For 13 crystals that contain molybdenum, the elastic constant C11, elastic constant C33 and minimum optical phonon frequency listed in the table are results of calculations carried out with MACE at the MACE-MPA-0 level.

```
crystal            C11 (GPa)  C33 (GPa)  min. optical phonon at Γ (cm⁻¹)
W4MoN5 (P-6m2)         759.9      952.5                            72.54
VMoB2 (I4_1md)         561.7      476.3                           133.79
TiRu6Mo (P-6m2)        416.2      462.7                            92.33
Ti2RuMo2 (I4/mmm)      410.5      429.4                           115.32
WMoSiC (P3m1)          344.3      334.5                           101.81
Co2AgMo (P4/mmm)       250.2      266.3                           -33.01
ZrCoMoSi2 (I-4m2)      196.8      263.4                           107.06
MoTeO6 (P4mm)          296.8      260.2                           -98.75
HfMo2SiC2 (P3m1)       329.6      257.2                            99.12
MnFeMo2 (P4/mmm)       223.8      242.2                           108.80
AgMo (R-3m)            218.0      237.0                            72.32
V6Mo (R-3)             239.2      235.9                           157.55
NiMo6Se8 (R-3)          46.9      144.3                          -100.12
```

Knowing the minimum optical phonon frequency of a crystal in this set says little about its elastic constant C11, since the two vary without any evident pattern. The comparison of W4MoN5 and AgMo is instructive: their minimum optical phonon frequencies, 72.54 cm⁻¹ and 72.32 cm⁻¹, nearly coincide, yet their elastic constants C11 of 759.9 GPa and 218.0 GPa are clearly apart. At one end of the range of minimum optical phonon frequencies stands V6Mo with 157.55 cm⁻¹, at the other NiMo6Se8 with -100.12 cm⁻¹.

It is worth keeping in mind when reading the phonon table that a negative frequency represents an imaginary one, and that such a mode means the structure cannot be stable in this arrangement.